Here are the ionisation energy, band gap and electron affinity of 8 films with (001) faces, as obtained from AM05 calculations with SIESTA.

| crystal | crystal structure | film | ionisation energy (eV) | band gap (eV) | electron affinity (eV) |
|---|---|---|---|---|---|
| PbF2(001) | Pnma | 15.7 Å | 6.27 | 4.3 | 1.9 |
| RbReO4(001) | I4_1/a | 16.2 Å | 7.32 | 4.2 | 3.1 |
| YNbO4(001) | P2/c | 10.5 Å | 6.93 | 3.4 | 3.5 |
| Ta2ZnO6(001) | P4_2/mnm | 9.2 Å | 7.58 | 2.9 | 4.7 |
| MgS(001) | rock salt | 15.5 Å | 5.29 | 2.7 | 2.6 |
| AgAsO2(001) | C2 | 18.9 Å | 5.04 | 2.3 | 2.7 |
| Si(001) | diamond | 8.2 Å, H-capped | 5.08 | 1.4 | 3.7 |
| Sn(001) | diamond | 11.6 Å, H-capped | 4.67 | 0.4 | 4.2 |

Of all entries, Ta2ZnO6(001) has the highest ionisation energy (7.58 eV), while the ionisation energy of Sn(001) is lowest (4.67 eV). There is a tendency for the band gap to be larger where the ionisation energy is higher. Ta2ZnO6(001) and PbF2(001) go against this: the ionisation energy of Ta2ZnO6(001) is higher (7.58 eV against 6.27 eV), yet its band gap is smaller (2.9 eV against 4.3 eV). The 4 crystals that contain oxygen have a mean ionisation energy of 6.72 eV, against 5.33 eV for the rest.